The distance to the site's neighbours, change in volume per atom and substitution energy of 14 point defects in crystals that contain nitrogen were computed with MACE-MPA-0. MACE was used for all runs, and the table shows the results.

\begin{tabular}{lrrrrr}
\hline
crystal & crystal structure & defect & mean distance to neighbours (Å) & change in volume (\%) & substitution energy (eV) \\
\hline
ScN & rock salt & Zr-doped, cell of 32 atoms & 2.2517 & 0.2 & -0.193 \\
MgScGaSnN4 & Pm & C-doped, +3.6\% biaxial strain in the (100) plane, cell of 32 atoms & 2.0706 & 0.5 & 2.719 \\
Zr3Ge3N8 & R-3m & C-doped, cell of 28 atoms & 2.0610 & 1.1 & 2.102 \\
Zn3N2 & Ia-3 & O-doped, cell of 40 atoms & 2.2433 & 0.6 & -2.648 \\
Al2Ga2AsN3 & P3m1 & Zn-doped, cell of 32 atoms & 2.0646 & -0.4 & 0.021 \\
B2PN & R3m & C-doped, cell of 28 atoms & 1.6447 & -4.2 & 0.078 \\
MgZrN2 & R-3m & In-doped, cell of 28 atoms & 2.3220 & 1.1 & 2.545 \\
InAlN2 & P3m1 & O-doped, cell of 36 atoms & 2.1334 & 0.5 & -2.563 \\
Ti2CN & P4/mmm & B-doped, cell of 32 atoms & 2.1869 & 0.7 & 1.210 \\
Ga6PN5 & P3m1 & C-doped, cell of 36 atoms & 1.9687 & 0.2 & 2.240 \\
SiGeSnN4 & Pm & In-doped, cell of 28 atoms & 2.1086 & -3.1 & 0.949 \\
Si3N4 & P6\_3/m & O-doped, cell of 42 atoms & 1.8167 & 0.4 & -2.106 \\
Al3P2N & C222 & Si-doped, cell of 24 atoms & 2.4029 & 6.7 & 3.594 \\
TaNbCN & P3m1 & P-doped, cell of 32 atoms & 2.3612 & 2.7 & 1.441 \\
\hline
\end{tabular}

As a tendency, the change in volume per atom is larger in crystals whose distance to the site's neighbours is larger. An exception to the trend: Zr-doped ScN has a larger distance to the site's neighbours than C-doped Zr3Ge3N8 (2.2517 Å against 2.0610 Å), but a smaller change in volume per atom (0.2 % against 1.1 %). At the top of the range in change in volume per atom is Si-doped Al3P2N, with 6.7 %. At the bottom is C-doped B2PN, with −4.2 %.

The defect energies are for neutral defects. Atoms are exchanged with the pure elements.